### On the defect formation energy and maximum atomic spin moment of oxygen vacancies

The following table gathers calculated defect formation energy and maximum atomic spin moment for 10 oxygen vacancies. The calculations were performed in Quantum ESPRESSO at the PBEsol level.

| crystal | crystal structure | defect | defect formation energy (eV) | max. spin moment of an atom (μB) |
|---|---|---|---|---|
| Li2MnSiO4 | I-42m | O vacancy (site 2 of 2), cell of 31 atoms | 5.67 | 3.9 |
| MnCr2O4 | I4_1md | O vacancy (site 2 of 2), cell of 27 atoms | 4.73 | 3.7 |
| GeFe2O4 | spinel | O vacancy, cell of 27 atoms | 2.77 | 3.4 |
| FeSbO3 | R3c | O vacancy, cell of 29 atoms | 3.56 | 3.4 |
| K2CoSe2O6 | R-3m | O vacancy, cell of 32 atoms | 2.50 | 2.4 |
| Li3VCo2O6 | C2/m | O vacancy (next to 1 Co, 3 Li and 2 V), cell of 23 atoms | 4.38 | 1.2 |
| NiAuO2 | P6_3/mmc | O vacancy, cell of 31 atoms | 2.07 | 1.1 |
| VSnO4 | Cmmm | O vacancy (next to 1 Sn and 2 V), cell of 23 atoms | 4.08 | 1.1 |
| TiAlO3 | R3c | O vacancy, cell of 39 atoms | 6.17 | 0.6 |
| BaSr4O5 | Immm | O vacancy (site 3 of 3), cell of 29 atoms | 6.40 | 0.0 |

Within this table, the maximum atomic spin moment and the defect formation energy show no clear relation to one another. No crystal in the table exceeds the O vacancy in Li2MnSiO4 in maximum atomic spin moment (3.9 μB), and none falls below the O vacancy in BaSr4O5 (0.0 μB). Only neutral defects are considered here, and their energies assume that atoms are exchanged with the pure elements.